Computed distance to the site's neighbours and change in volume per atom for a set of nitrogen-doped crystals

We compute the distance to the site's neighbours and change in volume per atom of 15 nitrogen-doped crystals with PET-OMat-S, using UPET, and collect the results in the table below.

| crystal | crystal structure | defect | mean distance to neighbours (Å) | change in volume (%) |
|---|---|---|---|---|
| InAs | rock salt | N-doped, cell of 32 atoms | 2.5891 | −1.467 |
| Y2O3 | C2/m | N-doped, cell of 30 atoms | 2.5304 | 0.388 |
| CdO | rock salt | N-doped, cell of 32 atoms | 2.3654 | 0.278 |
| Hf2TiC3 | P-3m1 | N-doped, cell of 24 atoms | 2.2643 | −0.498 |
| MgSc2GeO6 | P2_1/c | N-doped, cell of 40 atoms | 2.1246 | 0.769 |
| SiSnC2 | P6_3mc | N-doped, cell of 32 atoms | 2.1057 | −0.389 |
| Zn2Sn3O8 | P6_3mc | N-doped, cell of 26 atoms | 2.1056 | 0.204 |
| Al4As3P | Amm2 | N-doped, cell of 32 atoms | 2.0300 | −3.969 |
| Al2Ga2As3P | P-4m2 | N-doped, cell of 32 atoms | 2.0266 | −4.118 |
| Zn2CdO3 | P6_3mc | N-doped, cell of 36 atoms | 1.9828 | 0.136 |
| Si7Ge | R3 | N-doped, cell of 32 atoms | 1.9802 | −4.569 |
| WSiC2 | P3m1 | N-doped, −0.5% biaxial strain in the (0001) plane, cell of 32 atoms | 1.9237 | 0.093 |
| ZnSiO3 | Imm2 | N-doped, cell of 30 atoms | 1.8157 | 0.571 |
| CrBO3 | R-3c | N-doped, cell of 40 atoms | 1.4453 | −0.071 |
| CaCO3 | R-3c | N-doped, cell of 40 atoms | 1.3077 | 0.616 |

No systematic connection between change in volume per atom and distance to the site's neighbours appears in these data. The 3 crystals that contain arsenic have a mean change in volume per atom of −3.185 %, and the remaining ones a mean change in volume per atom of −0.206 %. The table spans change in volume per atom values between −4.569 %, for N-doped Si7Ge, and 0.769 %, for N-doped MgSc2GeO6.